**Summary of mean nearest-neighbour distance and formation energy across crystals that contain titanium**

Entries: 19 crystals that contain titanium. Columns: mean nearest-neighbour distance and formation energy, as calculated with PBEsol in VASP. The mean atomic mass is not a calculated result. It follows from the formula.

```
crystal	structure	mean nearest-neighbour distance (Å)	formation energy (eV/atom)	mean atomic mass (u)
CaTi2Ga2	P4/nmm	2.699	-0.1379	55.05
TiNbCo6	P4/mmm	2.497	-0.2554	61.80
Ti4AsC	I-4m2	2.164	-0.2683	46.40
TiAl4CoNi2	Pmmm	2.497	-0.4841	41.51
ZrTi2VSi2Ge2	Pmm2	2.562	-0.4871	54.92
ZrTi3Si4	Pmmm	2.626	-0.5996	43.40
Zr2TiVSi8	P2	2.534	-0.6018	42.16
HfTi7Si8	Fmmm	2.613	-0.6054	46.14
ZrTiGe	Cmcm	2.656	-0.6841	70.57
Ti2Se	CdI2 type	2.570	-0.6891	58.23
TiSe	NiAs type	2.573	-1.2022	63.42
Ti2Nb3WN6	P3m1	2.135	-1.2737	53.53
Ti6SeS5	P-6m2	2.458	-1.5198	43.87
Na2Ti3Cl8	R3m	2.484	-1.6428	36.40
Hf5TiN6	C2/m	2.218	-1.9665	85.36
Ti2O3	Pnma	2.033	-3.0562	28.75
BaZrTi2O7	Imma	2.012	-3.1495	39.66
La3YTi4O12	Im-3m	2.105	-3.2778	44.45
CaSc2TiO6	Imm2	1.961	-3.3242	27.39
```

CaTi2Ga2 has the largest mean nearest-neighbour distance (2.699 Å), CaSc2TiO6 the smallest (1.961 Å). Crystals with a larger mean nearest-neighbour distance mostly have a higher formation energy. The comparison between TiSe and Ti4AsC breaks the pattern. The mean nearest-neighbour distance is 2.573 Å for TiSe and 2.164 Å for Ti4AsC, but the formation energy of TiSe, −1.2022 eV/atom, is lower than the −0.2683 eV/atom found for Ti4AsC.

Calculations like these leave open whether each crystal can be made. A few have never existed outside of paper.